### Point defects in crystals that contain nitrogen and their distance to the site's neighbours and maximum gap near the Fermi level

For 11 point defects in crystals that contain nitrogen, the distance to the site's neighbours and maximum gap near the Fermi level given below were obtained from rev-vdW-DF2 calculations carried out in VASP.

```json
[
  {"crystal": "Al2B3N5", "crystal structure": "Cm", "defect": "6.67% C", "mean distance to neighbours (Å)": 1.551, "max. gap near the Fermi level (eV)": 2.17},
  {"crystal": "InB5N6", "crystal structure": "Cm", "defect": "5.56% C", "mean distance to neighbours (Å)": 1.578, "max. gap near the Fermi level (eV)": 1.00},
  {"crystal": "H6C6Br3N", "crystal structure": "P2_1/m", "defect": "S-doped, cell of 32 atoms", "mean distance to neighbours (Å)": 1.707, "max. gap near the Fermi level (eV)": 2.46},
  {"crystal": "BN", "crystal structure": "P-6m2", "defect": "Al-doped, cell of 36 atoms", "mean distance to neighbours (Å)": 1.754, "max. gap near the Fermi level (eV)": 3.53},
  {"crystal": "AlBN2", "crystal structure": "Cm", "defect": "S-doped, cell of 36 atoms", "mean distance to neighbours (Å)": 1.794, "max. gap near the Fermi level (eV)": 1.14},
  {"crystal": "Ge3N4", "crystal structure": "P6_3/m", "defect": "Se-doped, cell of 42 atoms", "mean distance to neighbours (Å)": 2.012, "max. gap near the Fermi level (eV)": 1.04},
  {"crystal": "ReNCl4", "crystal structure": "I4", "defect": "S-doped, cell of 24 atoms", "mean distance to neighbours (Å)": 2.090, "max. gap near the Fermi level (eV)": 0.83},
  {"crystal": "AlB3N4", "crystal structure": "Pm", "defect": "Hg-doped, cell of 32 atoms", "mean distance to neighbours (Å)": 2.194, "max. gap near the Fermi level (eV)": 1.59},
  {"crystal": "CdCN2", "crystal structure": "R-3m", "defect": "25% Ga", "mean distance to neighbours (Å)": 2.269, "max. gap near the Fermi level (eV)": 0.65},
  {"crystal": "CuPN2", "crystal structure": "I-42d", "defect": "25% Ge", "mean distance to neighbours (Å)": 2.392, "max. gap near the Fermi level (eV)": 0.88},
  {"crystal": "AgNO2", "crystal structure": "Imm2", "defect": "Cd-doped, cell of 32 atoms", "mean distance to neighbours (Å)": 2.392, "max. gap near the Fermi level (eV)": 0.98}
]
```

The mean distance to the site's neighbours is 1.774 Å for the 5 crystals that contain boron and 2.144 Å for all other crystals in the table. A larger maximum gap near the Fermi level is, for most entries, accompanied by a smaller distance to the site's neighbours. Hg-doped AlB3N4 and InB5N6 with 5.56% C run counter to this tendency. With 1.59 eV, Hg-doped AlB3N4 has a larger maximum gap near the Fermi level than InB5N6 with 5.56% C with 1.00 eV, but a larger distance to the site's neighbours: 2.194 Å compared with 1.578 Å. The comparison of Al-doped BN with Al2B3N5 with 6.67% C also departs from the trend. Although the maximum gap near the Fermi level of Al-doped BN is larger (3.53 eV compared with 2.17 eV), its distance to the site's neighbours of 1.754 Å is larger than the 1.551 Å found for Al2B3N5 with 6.67% C.